The table lists the mean nearest-neighbour distance and density of 9 crystals that contain niobium, calculated with rev-vdW-DF2 in Quantum ESPRESSO 7.5.

```
crystal	structure	mean nearest-neighbour distance (Å)	density (g/cm³)
NbCrAs2Cl2	P-6m2	2.4966	5.34
Nb2Te2SeS	P3m1	2.6329	6.36
NbSeS	P-3m1	2.5200	5.52
NbMoSe4	P-6m2	2.5720	6.57
NbWTe4	Cm	2.7530	8.37
Nb2WMoSe8	Imm2	2.5723	7.12
Nb2PdS6	C2/m	2.4133	4.64
NbWP2Br2	P-6m2	2.5621	7.12
NbWTe2Se2	P3m1	2.6612	8.03
```

No crystal in the table exceeds the density of NbWTe4, 8.37 g/cm³, and none falls below that of Nb2PdS6, 4.64 g/cm³. For most crystals, the higher the density, the larger the mean nearest-neighbour distance. NbWP2Br2 and Nb2Te2SeS go against this. NbWP2Br2 has the higher density (7.12 g/cm³ against 6.36 g/cm³), yet its mean nearest-neighbour distance, 2.5621 Å, is smaller than that of Nb2Te2SeS, 2.6329 Å.